The table below covers 10 crystals that contain zinc. The elastic constant C13, density, shear modulus and mean nearest-neighbour distance in it were calculated with PET-OMAD-S+D3(BJ), using UPET.

```
crystal	C13 (GPa)	density (g/cm³)	shear modulus (GPa)	mean nearest-neighbour distance (Å)
ZnO (wurtzite)	114.3	5.825	36	1.959
Zn2PCl (P3m1)	15.5	3.933	17	2.309
ZnHgS2 (P3m1)	52.3	6.401	21	2.349
Mg2ZnCdS4 (P3m1)	47.1	3.413	18	2.385
ZnCd2HgS4 (P3m1)	51.2	5.647	17	2.425
Zn3TeSe2 (P6_3mc)	34.6	5.693	25	2.443
ZnCdSe2 (P3m1)	43.4	5.719	19	2.466
Zn5Te3Se2 (I-4m2)	47.5	5.810	25	2.501
Mg2ZnCdSe4 (P3m1)	38.2	4.533	14	2.502
Mg2ZnCdTe4 (P3m1)	29.2	4.942	13	2.696
```

Now compare density with elastic constant C13: crystals with a higher density mostly have a higher elastic constant C13 too. Not every crystal fits, though. Zn3TeSe2 has a density of 5.693 g/cm³ against 3.413 g/cm³ for Mg2ZnCdS4, but its elastic constant C13, at 34.6 GPa, is lower than the 47.1 GPa of Mg2ZnCdS4.

In the series Mg2ZnCdS4 47.1 GPa, Mg2ZnCdSe4 38.2 GPa, Mg2ZnCdTe4 29.2 GPa, one element is swapped for the next one down its group, and the elastic constant C13 decreases at each step. Compare ZnO and ZnCdSe2. Their density is nearly the same, 5.825 g/cm³ and 5.719 g/cm³, but their elastic constant C13 differs clearly, 114.3 GPa against 43.4 GPa. The elastic constant C13 spans from 15.5 GPa for Zn2PCl up to 114.3 GPa for ZnO.